Listed below are the effective hole mass and minimum direct gap of 6 crystals that contain chlorine. The values were calculated with VASP at the LDA level.

```
crystal    structure  hole mass (mₑ)  minimum direct gap (eV)
K2LiBiCl6     P4/mmm           0.183                     1.35
K4BrCl3         Pmmm           0.910                     4.44
Cs4BrCl3        Pmmm           1.035                     4.57
Rb4BrCl3        Pmmm           0.982                     4.46
K2BrCl          R-3m           1.374                     4.48
BiSeCl          Pnma           0.882                     1.58
```

Among the crystals listed, K2BrCl exhibits the largest effective hole mass, at 1.374 mₑ, while K2LiBiCl6 exhibits the smallest, at 0.183 mₑ. As a general tendency, crystals whose effective hole mass is larger also have a larger minimum direct gap. An exception is provided by K2BrCl and Cs4BrCl3: K2BrCl has the larger effective hole mass (1.374 mₑ against 1.035 mₑ), yet its minimum direct gap is smaller (4.48 eV against 4.57 eV). For the series K4BrCl3 0.910 mₑ, Rb4BrCl3 0.982 mₑ, Cs4BrCl3 1.035 mₑ, obtained by moving one element down its group, each step is accompanied by an increase in effective hole mass.